Crystals that contain mercury: mean nearest-neighbour distance and effective hole mass

Listed here are 8 crystals that contain mercury and their mean nearest-neighbour distance and effective hole mass, each value calculated by SIESTA 5.4.2 with PBEsol.

| crystal | mean nearest-neighbour distance (Å) | hole mass (mₑ) |
|---|---|---|
| Mg2CdHgTe4 (Cm) | 2.805 | 0.241 |
| ZnCdHg2S4 (P3m1) | 2.447 | 0.193 |
| Ga2HgS4 (Ama2) | 2.321 | 0.379 |
| Mg2HgSe2S (Cmc2_1) | 2.513 | 0.419 |
| GaAgHg2S4 (Pmn2_1) | 2.396 | 0.166 |
| Mg5HgTeSe4S (Cm) | 2.576 | 0.426 |
| MgZn2Hg2S5 (Imm2) | 2.396 | 0.317 |
| Zn2Cd2HgSe4S (Cm) | 2.504 | 0.140 |

Of all entries, Mg2CdHgTe4 has the largest mean nearest-neighbour distance, 2.805 Å, and Ga2HgS4 the smallest mean nearest-neighbour distance, 2.321 Å. No clear relation between effective hole mass and mean nearest-neighbour distance shows in this table.